Density and lattice parameter a across crystals of space group I4/mmm that contain sulfur

The rows hold 6 crystals of space group I4/mmm that contain sulfur. Their density and lattice parameter a are calculated values, obtained with LDA in the unnamed plane-wave code. Mean atomic mass comes from the formula alone, not from the calculations.

| crystal | mean atomic mass (u) | density (g/cm³) | a (Å) |
|---|---|---|---|
| Sn2CS2 | 62.7 | 6.04 | 4.7279 |
| Hf2CS2 | 86.6 | 7.42 | 4.2863 |
| Pb3TeS2 | 135.6 | 8.14 | 4.2885 |
| Cd2Pb2Se3S | 113.5 | 7.87 | 5.7537 |
| Ge3TeS2 | 68.3 | 5.40 | 3.9132 |
| Sn3TeS2 | 91.3 | 5.91 | 4.1848 |

No crystal in the table exceeds Cd2Pb2Se3S in lattice parameter a, at 5.7537 Å. None falls below Ge3TeS2, at 3.9132 Å. Sort the rows by lattice parameter a, and the density mostly rises along with it.

Sn2CS2 breaks the tendency. With 4.7279 Å, its lattice parameter a is larger than the 4.2863 Å of Hf2CS2. Its density of 6.04 g/cm³ is lower than the 7.42 g/cm³ of Hf2CS2. Going down a group gives Ge3TeS2 3.9132 Å, Sn3TeS2 4.1848 Å, Pb3TeS2 4.2885 Å. The lattice parameter a goes up every time. The 3 crystals that contain tellurium have a mean lattice parameter a of 4.1288 Å. The others average 4.9226 Å.